## Results for crystals that contain nickel: longitudinal speed of sound, Poisson's ratio and shear modulus

For each of 19 crystals that contain nickel, the longitudinal speed of sound, Poisson's ratio and shear modulus were calculated with PET-OMat-S using UPET 0.3.1 and are given in the table below.

| crystal | longitudinal speed of sound (km/s) | Poisson's ratio | shear modulus (GPa) |
|---|---|---|---|
| FeCo4Ni3 (P-4m2) | 5.9 | 0.2827 | 93 |
| NiAg3 (Pmm2) | 3.8 | 0.3827 | 27 |
| La2Ni4Si3Ge (Amm2) | 5.2 | 0.2991 | 52 |
| Al2Ni5Pt (I4/mmm) | 5.7 | 0.3071 | 84 |
| NiCu2Ir2Ru3 (C222) | 5.2 | 0.3165 | 101 |
| V12FeCoNi2 (Fm-3) | 6.7 | 0.2952 | 90 |
| NiCuRu2 (Cm) | 5.5 | 0.3472 | 76 |
| Ni2SeS (P-3m1) | 4.6 | 0.4394 | 15 |
| NiPtRu2 (C2/m) | 5.5 | 0.2980 | 122 |
| ZrMnNi2 (Amm2) | 4.9 | 0.3644 | 38 |
| NiCu5Sn6 (R-3) | 3.9 | 0.3311 | 31 |
| AlNiCu (P3m1) | 5.5 | 0.3273 | 52 |
| Al2Ni3Cu3 (Pmm2) | 5.6 | 0.3382 | 58 |
| NiIrSiGe (Pmn2_1) | 5.0 | 0.3113 | 70 |
| Co4Ni2Cu5Pt (Pmm2) | 5.0 | 0.3438 | 62 |
| Co5NiCu2 (P4/mmm) | 5.5 | 0.3069 | 77 |
| MnFeNi5Pt (Imma) | 5.4 | 0.2793 | 92 |
| CoNi4Si10 (Immm) | 6.5 | 0.3585 | 45 |
| FeCo2Ni (P2/m) | 5.6 | 0.2800 | 84 |

The extremes of Poisson's ratio are 0.4394 for Ni2SeS and 0.2793 for MnFeNi5Pt. The Poisson's ratio and the shear modulus tend to move in opposite directions. Where the Poisson's ratio is higher, the shear modulus is mostly lower.

One exception is NiCu2Ir2Ru3 against FeCo2Ni: NiCu2Ir2Ru3 has the higher Poisson's ratio (0.3165 against 0.2800), yet its shear modulus is higher (101 GPa against 84 GPa). For the 4 crystals that contain iron, the mean Poisson's ratio is 0.2843, compared with 0.3381 for the others. The Poisson's ratio of La2Ni4Si3Ge, 0.2991, is close to that of NiPtRu2, 0.2980. Their shear moduli differ clearly: 52 GPa against 122 GPa.